# Computed maximum atomic spin moment, density and volume per atom of crystals that contain selenium

Using VASP 6.6.1 at the rev-vdW-DF2 level, we obtain the maximum atomic spin moment, density and volume per atom of 10 crystals that contain selenium, listed in the table.

| crystal | max. spin moment of an atom (μB) | density (g/cm³) | volume per atom (Å³) |
|---|---|---|---|
| Re4Te6SeS (P3m1) | 0.351 | 9.4 | 23.9 |
| VPtTe2Se2 (P3m1) | 1.547 | 7.8 | 23.3 |
| ReSnSe4 (P-3m1) | 0.869 | 7.4 | 23.2 |
| HfVSe4 (C2/m) | 1.193 | 6.7 | 22.4 |
| V2Te3Se (P3m1) | 0.866 | 6.5 | 23.9 |
| CrSe2 (Pa-3) | 2.448 | 6.3 | 18.4 |
| FeNiSe2 (P-4m2) | 1.343 | 6.3 | 17.9 |
| HfVSe2S2 (P-3m1) | 1.072 | 5.9 | 21.0 |
| ZrVSe3S (P3m1) | 1.197 | 5.3 | 21.6 |
| Ti2CrSe4S2 (P3m1) | 2.442 | 4.9 | 20.0 |

In most cases a larger volume per atom comes with a higher density. A case that does not fit is the comparison of ZrVSe3S (volume per atom 21.6 Å³, density 5.3 g/cm³) with CrSe2 (volume per atom 18.4 Å³, density 6.3 g/cm³), where the larger volume per atom is accompanied by a lower density. Density in g/cm³ is 1.6605 times the ratio of mean atomic mass, in u, to volume per atom, in Å³. Re4Te6SeS has the highest density in the table (9.4 g/cm³), and Ti2CrSe4S2 has the lowest density (4.9 g/cm³).

These results say nothing about whether all the crystals can be made. Some of them have never left the page.